**The formation energy, maximum atomic spin moment and volume per atom of crystals that contain tin**

Here the calculated formation energy, maximum atomic spin moment and volume per atom are shown for 6 crystals that contain tin. The values come from PBEsol calculations carried out in VASP.

```
crystal,structure,formation energy (eV/atom),max. spin moment of an atom (μB),volume per atom (Å³)
Co3Sn2SeS,R3m,-0.37,0.306,15.5
LaCeCu2Sn2,P-6m2,-0.53,0.590,23.1
V2SnPbO6,Fm-3m,-1.96,0.296,11.3
V3Mn3Sn2,P-6m2,-0.02,1.524,14.1
HfRuSn2O6,I4/m,-1.78,1.271,12.6
MnAl2FeSn2,P-4m2,-0.11,2.041,16.6
```

The two ends of the formation energy column are V3Mn3Sn2, whose value of −0.02 eV/atom is the highest, and V2SnPbO6, whose value of −1.96 eV/atom is the lowest. Across most of the table, the crystals with a higher formation energy are also the ones with a larger maximum atomic spin moment. HfRuSn2O6 and Co3Sn2SeS are one counterexample. The formation energy of Co3Sn2SeS (−0.37 eV/atom) is higher than that of HfRuSn2O6 (−1.78 eV/atom), but the maximum atomic spin moment of Co3Sn2SeS (0.306 μB) is smaller than that of HfRuSn2O6 (1.271 μB).